Crystals that contain tin and their calculated density and volume per atom

The following table presents calculated values of the density and volume per atom for 9 crystals that contain tin. The calculations were performed in MACE with MACE-MPA-0.

| crystal | density (g/cm³) | volume per atom (Å³) |
|---|---|---|
| BaSnO2 (R3m) | 5.55 | 21.532 |
| ZrHf2Si2SnO12 (C2) | 3.65 | 20.585 |
| HfAg5Sn2 (Pmm2) | 10.08 | 19.674 |
| SrSnO3 (R-3) | 5.54 | 15.244 |
| TaSi2SnC2 (Imm2) | 7.09 | 14.837 |
| Ba2TiSnO6 (P4/mmm) | 6.45 | 13.831 |
| Sr3Ru2SnO9 (P4/mmm) | 6.17 | 13.063 |
| Zr2SiSnO8 (I-4m2) | 5.01 | 12.630 |
| Mg2SiSnN4 (P2_1) | 4.16 | 12.546 |

There is no evident relation in this table between the volume per atom of a crystal and its density. A conversion factor of 1.6605 relates the ratio of mean atomic mass (in u) to volume per atom (in Å³) to the density in g/cm³, since the density is precisely this ratio.

Calculations of this kind do not establish whether all of these crystals can be synthesised, and some of them exist only on paper.